The table lists the effective electron mass and minimum direct gap of 10 crystals that contain nitrogen, calculated with GLLB-SC in GPAW. The calculations rest on structures relaxed earlier with PBE. Unlike the other columns, the mean atomic mass comes from the formula, not from the calculations.

```json
[
  {"crystal": "CaCN2", "structure": "R-3m", "electron mass (mₑ)": 0.61, "mean atomic mass (u)": 20.03, "minimum direct gap (eV)": 7.367},
  {"crystal": "Si3N4", "structure": "Fd-3m", "electron mass (mₑ)": 0.41, "mean atomic mass (u)": 20.04, "minimum direct gap (eV)": 5.807},
  {"crystal": "Al7GaN8", "structure": "P3m1", "electron mass (mₑ)": 0.34, "mean atomic mass (u)": 23.17, "minimum direct gap (eV)": 5.302},
  {"crystal": "AlGaBN3", "structure": "P3m1", "electron mass (mₑ)": 0.35, "mean atomic mass (u)": 24.92, "minimum direct gap (eV)": 4.911},
  {"crystal": "Al2GaN3", "structure": "Cm", "electron mass (mₑ)": 0.27, "mean atomic mass (u)": 27.62, "minimum direct gap (eV)": 4.952},
  {"crystal": "MgGeN2", "structure": "P3m1", "electron mass (mₑ)": 0.17, "mean atomic mass (u)": 31.24, "minimum direct gap (eV)": 1.007},
  {"crystal": "ScGaN2", "structure": "P3m1", "electron mass (mₑ)": 0.23, "mean atomic mass (u)": 35.67, "minimum direct gap (eV)": 3.639},
  {"crystal": "ScAlGaInN4", "structure": "Cm", "electron mass (mₑ)": 0.22, "mean atomic mass (u)": 39.06, "minimum direct gap (eV)": 3.275},
  {"crystal": "HfSiGe2N4O2", "structure": "P1", "electron mass (mₑ)": 0.44, "mean atomic mass (u)": 43.99, "minimum direct gap (eV)": 4.851},
  {"crystal": "Ga5InN6", "structure": "R3", "electron mass (mₑ)": 0.15, "mean atomic mass (u)": 45.62, "minimum direct gap (eV)": 2.235}
]
```

Ordered by minimum direct gap, the crystals fall roughly into the same order of effective electron mass. Al7GaN8 is an exception: its minimum direct gap is larger than that of HfSiGe2N4O2 (5.302 eV against 4.851 eV), yet its effective electron mass is smaller (0.34 mₑ against 0.44 mₑ). Crystals that contain gallium, 6 in number, average 0.26 mₑ in effective electron mass, while the remainder average 0.41 mₑ.